This table holds calculated values of minimum direct gap and lattice parameter c for 6 crystals of space group I2_12_12_1 that contain phosphorus. The calculations used PBEsol and were run in GPAW.

```
crystal  minimum direct gap (eV)    c (Å)
MgPbAsP                    0.161  12.0772
ZnSnAsP                    0.322  11.5173
ZnSiSbP                    0.382  11.2239
MgSnAsP                    0.874  11.6747
MgSiAsP                    1.087  10.3522
MgGeAsP                    1.155  10.8264
```

At the top of the minimum direct gap range stands MgGeAsP with 1.155 eV. At the bottom stands MgPbAsP with 0.161 eV. As the minimum direct gap grows, the lattice parameter c tends to fall, though not in every case. MgSnAsP and ZnSnAsP go against this tendency. MgSnAsP has the larger minimum direct gap (0.874 eV against 0.322 eV), yet its lattice parameter c, 11.6747 Å, is larger than that of ZnSnAsP, 11.5173 Å.